Surface energy, work function and mean nearest-neighbour distance across a set of films with (0001) faces

The table gives calculated values of the surface energy, work function and mean nearest-neighbour distance for 9 films with (0001) faces. The calculations were done in the unnamed code with r2SCAN.

| crystal | crystal structure | film | surface energy (J/m²) | work function (eV) | mean nearest-neighbour distance (Å) |
|---|---|---|---|---|---|
| Na3Bi(0001) | P6_3/mmc | 14.0 Å | 0.37 | 3.857 | 3.2397 |
| Mg3Sn(0001) | P6_3/mmc | 12.9 Å | 0.54 | 3.594 | 3.1020 |
| MoPb2(0001) | P6_222 | 12.6 Å | 0.63 | 4.138 | 2.8607 |
| LiAg3(0001) | P6_3/mmc | 11.7 Å | 0.85 | 4.021 | 2.8231 |
| Ag(0001) | P6_3/mmc | 7.1 Å | 0.89 | 4.422 | 2.8891 |
| ThCd3(0001) | P6_3/mmc | 9.8 Å | 0.99 | 3.524 | 3.0567 |
| Zr3C2(0001) | R-3c | 8.0 Å | 1.17 | 4.574 | 2.2559 |
| PaPt3(0001) | P6_3/mmc | 10.1 Å | 1.44 | 4.341 | 2.8505 |
| Ti(0001) | hcp | 11.5 Å | 2.20 | 4.591 | 2.7751 |

The largest mean nearest-neighbour distance is found for Na3Bi(0001) and the smallest for Zr3C2(0001), with values of 3.2397 Å and 2.2559 Å. Crystals with a larger mean nearest-neighbour distance mostly have a smaller work function, although this is a tendency and not a strict rule. An exception is Ag(0001): its mean nearest-neighbour distance is larger than that of LiAg3(0001) (2.8891 Å against 2.8231 Å), yet its work function is larger (4.422 eV against 4.021 eV).